The following table gives calculated values for the density and volume per atom of 12 crystals that contain rhodium. The calculations were carried out in VASP 6.6.1 with SCAN. Only the mean atomic mass is not a calculated quantity here, as it follows from the formula.

```
crystal,mean atomic mass (u),density (g/cm³),volume per atom (Å³)
LiRhO2 (R-3m),35.5,6.316,9.32
RhSb3 (Im-3),117.0,7.850,24.76
AlRh (CsCl type),64.9,8.300,12.99
MnRh (CsCl type),78.9,9.615,13.63
RhGe (P2_13),87.8,9.903,14.72
CuRh (WC type),83.2,10.891,12.69
Ag3Rh (Cu3Au type),106.6,10.993,16.11
AgRhRu2 (P3m1),103.2,12.075,14.20
Rh3Ru (Cu3Au type),102.5,12.704,13.39
RhRu (P4/mmm),102.0,12.734,13.30
HfRh3 (Cu3Au type),121.8,13.794,14.66
Rh2WMo (P4/mmm),121.4,14.107,14.29
```

When we compare mean atomic mass and volume per atom, we find that the two tend to rise together: a higher mean atomic mass mostly goes with a larger volume per atom. The trend does not hold for AgRhRu2 and RhGe. Although the mean atomic mass of AgRhRu2 is higher (103.2 u compared with 87.8 u), its volume per atom of 14.20 Å³ is smaller than the 14.72 Å³ of RhGe. Of the crystals in the table, RhSb3 has the largest volume per atom, 24.76 Å³, and LiRhO2 has the smallest, 9.32 Å³.